A comparison of maximum zone-centre phonon frequency without LO shift and minimum optical phonon frequency in crystals that contain tellurium

Calculations with PET-OMat-S in UPET provided the maximum zone-centre phonon frequency without LO shift and minimum optical phonon frequency of 9 crystals that contain tellurium, which are presented in the following table.

| crystal | structure | max. phonon at Γ, no LO shift (cm⁻¹) | min. optical phonon at Γ (cm⁻¹) |
|---|---|---|---|
| MoTe3O12 | Im-3m | 912.88 | -170.94 |
| Zn3BeTe4 | P3m1 | 450.29 | 33.15 |
| Mg4Te3S | P-4m2 | 305.26 | 44.58 |
| FeRuTe2Se2 | P2/m | 279.27 | 112.61 |
| Co5CuTe8 | F-43m | 234.07 | 83.08 |
| GaInTeSe | Ima2 | 203.85 | -47.60 |
| CdPbTe2 | Pmc2_1 | 138.79 | 15.38 |
| RbKLa2Te4 | C2/m | 138.11 | 50.08 |
| K5AgTe3 | P-62m | 134.81 | 23.78 |

With a minimum optical phonon frequency of 112.61 cm⁻¹, FeRuTe2Se2 stands at the top of the set. MoTe3O12 stands at the bottom, with -170.94 cm⁻¹. Within this set, the maximum zone-centre phonon frequency without LO shift offers no reliable guide to the minimum optical phonon frequency. Negative entries in the phonon frequency table represent imaginary frequencies. Their presence shows that the structure is not stable in the form considered. It should be kept in mind that such calculations do not show whether every one of these crystals can be synthesised. Some are known only on paper.